What follows are the calculated lattice parameter b, density and lattice parameter c of 7 crystals of space group Ccce. The method was PET-OMat-S, and the program was UPET.

| crystal | b (Å) | density (g/cm³) | c (Å) |
|---|---|---|---|
| PtPb4 | 12.522 | 11.73 | 6.82 |
| In4Au | 12.207 | 8.37 | 6.54 |
| PdSb4 | 12.040 | 7.76 | 6.51 |
| PtSn4 | 11.678 | 8.96 | 6.54 |
| Al4Pt | 11.489 | 5.64 | 5.65 |
| IrSn4 | 11.380 | 9.34 | 6.46 |
| Al4Co | 10.859 | 3.37 | 5.54 |

As a rule, the lattice parameter b is larger where the lattice parameter c is larger. PtSn4 and PdSb4 go against this tendency. PtSn4 has the larger lattice parameter c, 6.54 Å against 6.51 Å. Yet its lattice parameter b is smaller, 11.678 Å against 12.040 Å. PtPb4 has the largest lattice parameter b in the table. The smallest belongs to Al4Co.